This table holds the volume per atom and density of 9 crystals that contain carbon. The numbers come from MS2 calculations run in GPAW. The mean atomic mass does not come from the calculations. You can get it from the formula alone.

| crystal | volume per atom (Å³) | density (g/cm³) | mean atomic mass (u) |
|---|---|---|---|
| Si7C (P-43m) | 17.26 | 2.51 | 26.08 |
| LiGaC (P6_3/mmc) | 12.50 | 3.93 | 29.56 |
| Zr3Al3C5 (P6_3/mmc) | 12.11 | 5.17 | 37.70 |
| SiSnC2 (P-4m2) | 12.88 | 5.50 | 42.70 |
| Si3Ge2SnC2 (Cm) | 15.87 | 4.87 | 46.53 |
| Si7Ge8C (Cm) | 19.88 | 4.12 | 49.35 |
| MnRh3B2C2 (P-6m2) | 9.62 | 8.83 | 51.16 |
| Ta4NbVC4 (C2/m) | 12.23 | 12.44 | 91.57 |
| HfC (NiAs type) | 13.04 | 12.13 | 95.25 |

Crystals with a higher density tend to have a higher mean atomic mass as well. Compare Zr3Al3C5 (density 5.17 g/cm³, mean atomic mass 37.70 u) with Si7Ge8C (density 4.12 g/cm³, mean atomic mass 49.35 u). Zr3Al3C5 has the higher density, yet the lower mean atomic mass. Si7Ge8C has the heavier atoms, but it is the less dense crystal. The reason is the space per atom. It is 19.88 Å³ for Si7Ge8C and 12.11 Å³ for Zr3Al3C5. Density is mean atomic mass over volume per atom.